Calculated formation energy and electronic permittivity for crystals that contain rubidium

I ran PBEsol calculations in Quantum ESPRESSO 7.5 on 8 crystals that contain rubidium to get their formation energy and electronic permittivity. The table gives the results.

```
crystal        structure  formation energy (eV/atom)  electronic relative permittivity
CsRbGe2Cl6            Pm                       −1.38                             3.065
Rb3KF4             Pm-3m                       −2.68                             2.113
Rb4TiSe4           P-43m                       −1.17                             3.961
Rb3AgCl4           Pm-3m                       −1.49                             3.022
RbBr         zinc blende                       −1.76                             2.053
Rb2Te       antifluorite                       −0.99                             3.522
Rb4Br3F            Pm-3m                       −1.98                             2.446
Rb4HCl3           P4/mmm                       −1.53                             2.503
```

There is a tendency for the electronic permittivity to be higher in crystals whose formation energy is higher, but it does not hold for every pair. Compare RbBr with Rb3KF4: the first has the higher formation energy (−1.76 eV/atom against −2.68 eV/atom) and still the lower electronic permittivity (2.053 against 2.113). The highest electronic permittivity here belongs to Rb4TiSe4, at 3.961. At the other end is RbBr, with 2.053.